### Results for crystals of space group P-4m2: minimum direct gaps

The following table holds calculated minimum direct gaps for 12 crystals of space group P-4m2. The calculations used rSCAN and were run in GPAW 26.7.0. Before these calculations, the structures were relaxed with PBE. Mean atomic masses are given by the formula of each crystal and are not calculated results.

| crystal | minimum direct gap (eV) | mean atomic mass (u) |
|---|---|---|
| GaAlN2 | 3.278 | 31.2 |
| ZrSiO4 | 3.102 | 30.6 |
| LuTaO4 | 3.079 | 70.0 |
| LaTaO4 | 3.035 | 64.0 |
| ZrTiO4 | 2.797 | 33.8 |
| GaAlP2 | 2.028 | 39.7 |
| ZrGeO4 | 1.380 | 38.0 |
| HfGeO4 | 1.377 | 52.5 |
| AlInAs2 | 0.926 | 72.9 |
| Ca2PbP2 | 0.818 | 69.9 |
| GaAlSb2 | 0.720 | 85.1 |
| In2AsP | 0.285 | 83.9 |

With 3.278 eV, GaAlN2 has the largest minimum direct gap of all, while the minimum direct gap of In2AsP, 0.285 eV, is the smallest in the table. On the whole, a higher mean atomic mass goes with a smaller minimum direct gap. The tendency does not hold for LuTaO4 and ZrGeO4. Although LuTaO4 has a higher mean atomic mass (70.0 u, compared with 38.0 u), its minimum direct gap is larger: 3.079 eV against 1.380 eV. A nearly equal mean atomic mass, 70.0 u for LuTaO4 and 69.9 u for Ca2PbP2, does not mean a similar minimum direct gap. The values are 3.079 eV and 0.818 eV. The mean minimum direct gap is 1.044 eV for the 3 crystals that contain phosphorus and 2.188 eV for the others.